The workflow computed lattice parameter a and density for 9 crystals of the NiAs type. It used WC as the method and SIESTA as the program. The results are collected in the following table. The chemical formula alone gives the mean atomic mass. It is listed for reference, not as a calculated result.

<table>
<tr><th>crystal</th><th>a (Å)</th><th>density (g/cm³)</th><th>mean atomic mass (u)</th></tr>
<tr><td>SiC</td><td>2.8698</td><td>3.9</td><td>20</td></tr>
<tr><td>GaN</td><td>2.9933</td><td>7.0</td><td>42</td></tr>
<tr><td>ZnS</td><td>3.5894</td><td>4.9</td><td>49</td></tr>
<tr><td>MoN</td><td>2.8416</td><td>9.2</td><td>55</td></tr>
<tr><td>MgTe</td><td>4.2195</td><td>4.8</td><td>76</td></tr>
<tr><td>BaO</td><td>3.7534</td><td>6.4</td><td>77</td></tr>
<tr><td>RhSn</td><td>3.9476</td><td>9.6</td><td>111</td></tr>
<tr><td>InAu</td><td>4.2721</td><td>11.6</td><td>156</td></tr>
<tr><td>RhBi</td><td>4.1690</td><td>12.2</td><td>156</td></tr>
</table>

For InAu, the lattice parameter a is 4.2721 Å. No other crystal in the table reaches this value. At the other end, MoN has the smallest lattice parameter a, 2.8416 Å. As a rule, the lattice parameter a is larger in crystals whose mean atomic mass is higher. The tendency does not hold for every pair. For MoN, the mean atomic mass is higher than for GaN (55 u and 42 u), but the lattice parameter a is smaller (2.8416 Å and 2.9933 Å).